We calculated the band gap and ionisation energy of 13 films that contain indium with LDA as implemented in CP2K, and the table that follows reports the values obtained. The geometries entering the calculations had been obtained earlier by relaxation with PBE.

| crystal | crystal structure | film | band gap (eV) | ionisation energy (eV) |
|---|---|---|---|---|
| GaInSbAs(100) | Pmm2 | 15.3 Å | 0.206 | 4.66 |
| Al3Ga2InSb6(100) | C2 | 6.7 Å | 0.369 | 5.10 |
| GaInAs2(010) | Cm | 6.3 Å | 0.409 | 5.06 |
| InN(110) | zinc blende | 8.9 Å | 0.411 | 5.57 |
| Al2GaIn2As5(11-20) | R3m | 6.3 Å | 0.447 | 5.23 |
| In2SbP(110) | – | 8 Å, Sb at the surface | 0.534 | 4.45 |
| In2SeS(100) | Pmn2_1 | 6.1 Å | 0.598 | 5.42 |
| GaInTeSe(100) | C2 | 8.4 Å | 0.880 | 5.10 |
| In5AsP4(100) | I-4m2 | 8.5 Å | 0.970 | 5.28 |
| Al2In3As2P3(11-20) | R3m | 8.3 Å | 1.292 | 5.42 |
| Al2GaInN4(11-20) | P3m1 | 6.5 Å | 1.389 | 5.90 |
| In2O3(0001) | R-3c | 7.4 Å | 1.403 | 7.08 |
| ScInO3(100) | C2/m | 5.8 Å | 2.466 | 6.94 |

The band gap of ScInO3(100), 2.466 eV, is the largest in the set, whereas that of GaInSbAs(100), 0.206 eV, is the smallest. A general tendency emerges from the data, in that a larger band gap is usually found in crystals with a higher ionisation energy.

One pair that departs from this trend is InN(110) and GaInTeSe(100). Although the ionisation energy of InN(110) is higher (5.57 eV compared with 5.10 eV), its band gap of 0.411 eV is smaller than the 0.880 eV found for GaInTeSe(100). Averaged over the 3 crystals that contain antimony, the band gap comes to 0.370 eV, compared with 1.026 eV for the others.